## Calculated minimum optical phonon frequency, shear modulus and elastic constant C13 for crystals that contain calcium

The data set contains 10 crystals that contain calcium. For each, the minimum optical phonon frequency, shear modulus and elastic constant C13 were calculated with PET-OMat-S, using UPET 0.3.1.

```
crystal            min. optical phonon at Γ (cm⁻¹)  shear modulus (GPa)  C13 (GPa)
CaGaNi2Si (I4mm)                               108                29.65         83
BaCaSi4 (P-3m1)                                101                33.67         30
CaAs2C (R-3m)                                   85                 4.71         22
CaZrNi10 (P6/mmm)                               81                75.26         95
CaHfNi10 (P6/mmm)                               57                75.46         96
Ca3Ag3BiP2 (P-6)                                56                30.19         34
Ca3Te2Se (P-6m2)                                55                22.28         21
CaHfCu10 (P6/mmm)                               28                45.96         80
Ca2Hg2SbAs (P4mm)                               25                12.19         15
CaYFe2O5 (P4/mmm)                             −134                46.72         69
```

CaHfNi10 shows the highest elastic constant C13 in the set, 96 GPa, while Ca2Hg2SbAs shows the lowest, 15 GPa. Across the table, the elastic constant C13 mostly rises with the shear modulus, though not in every case. The tendency does not hold for BaCaSi4 and CaGaNi2Si. Although the shear modulus of BaCaSi4 is higher (33.67 GPa compared with 29.65 GPa), its elastic constant C13, 30 GPa, is lower than that of CaGaNi2Si, 83 GPa. The mean elastic constant C13 is 91 GPa for the 3 crystals that contain nickel and 39 GPa for the rest of the table. Although their shear modulus is almost equal, 29.65 GPa for CaGaNi2Si and 30.19 GPa for Ca3Ag3BiP2, the elastic constant C13 differs markedly: 83 GPa against 34 GPa. In the phonon tables, a negative frequency denotes an imaginary frequency, which indicates that the structure is not stable in the form given.